Table of volume per atom and density for crystals of two elements

This table reports the volume per atom and density of 15 crystals of two elements, calculated with PBEsol+SOC using VASP. The column of mean atomic masses is derived from the formulas rather than computed.

```
crystal,structure,volume per atom (Å³),mean atomic mass (u),density (g/cm³)
TiH2,fluorite,7.0,16.6,3.95
WN2,P6_3/mmc,9.5,70.6,12.40
TaN,WC type,10.7,97.5,15.18
HfN,rock salt,11.3,96.2,14.11
Ni3Sn,P6_3/mmc,12.4,73.7,9.84
Ni3Sb,P6_3/mmc,12.5,74.5,9.93
CuPt,WC type,13.4,129.3,15.97
LaH2,fluorite,14.6,47.0,5.36
TiAl3,I4/mmm,15.6,32.2,3.43
TaAl3,I4/mmm,15.6,65.5,6.97
WP2,P6_3/mmc,16.3,81.9,8.35
WAs2,P6_3/mmc,19.0,111.2,9.74
Ca2C,antifluorite,19.9,30.7,2.56
PtSb,NiAs type,20.6,158.4,12.80
SiGe3,P-4m2,22.3,61.5,4.58
```

Across the table, the density ranges from 2.56 g/cm³ for Ca2C to 15.97 g/cm³ for CuPt. Moving to entries with a higher density, one usually finds that the mean atomic mass is higher as well. One deviation concerns WN2 and WP2, where the density is higher for WN2 (12.40 g/cm³, compared with 8.35 g/cm³ for WP2) but the mean atomic mass of WN2 (70.6 u) is lower than that of WP2 (81.9 u). Because density equals the mean atomic mass divided by the volume per atom, WP2 can be less dense than WN2 while having heavier atoms. Each atom of WP2 occupies 16.3 Å³ against 9.5 Å³, and this accounts for the difference. A further counterexample is given by TaN relative to PtSb. Here the higher density belongs to TaN (15.18 g/cm³ vs. 12.80 g/cm³), and yet TaN has a lower mean atomic mass, 97.5 u as opposed to 158.4 u. The volume per atom explains why PtSb is less dense than TaN even though its atoms are heavier. At 20.6 Å³ against 10.7 Å³, the larger room per atom in PtSb lowers its density below that of TaN. In WN2 12.40 g/cm³, WP2 8.35 g/cm³, WAs2 9.74 g/cm³, only one element changes, moving down its group, yet the density neither rises nor falls all the way.